# Table of band gap, lattice parameter c and effective hole mass for crystals of space group I-4m2 that contain arsenic

This entry collects the band gap, lattice parameter c and effective hole mass of 6 crystals of space group I-4m2 that contain arsenic. The values are results of LDA calculations performed with Quantum ESPRESSO. The values of mean atomic mass are taken from the formula of each crystal and were not calculated.

```
crystal    band gap (eV)  c (Å)  hole mass (mₑ)  mean atomic mass (u)
Al3AsP2              1.3  16.49           0.304                    36
AlGa2As3             0.9  16.81           0.128                    65
B3AsP2               1.0  13.74           0.265                    28
AlIn2As2P            0.6  17.45           0.108                    73
Al3As2P              1.3  16.67           0.267                    44
AlB2As3              0.4  15.55           0.239                    46
```

The largest lattice parameter c in the table belongs to AlIn2As2P (17.45 Å). The smallest is that of B3AsP2 (13.74 Å). A tendency is apparent: the lattice parameter c is mostly larger in those crystals where the mean atomic mass is higher. An exception is found in AlB2As3 and Al3AsP2. The mean atomic mass of AlB2As3 is higher (46 u against 36 u), but its lattice parameter c, at 15.55 Å, is smaller than that of Al3AsP2, at 16.49 Å.

Band gaps from LDA tend to be smaller than experimental values.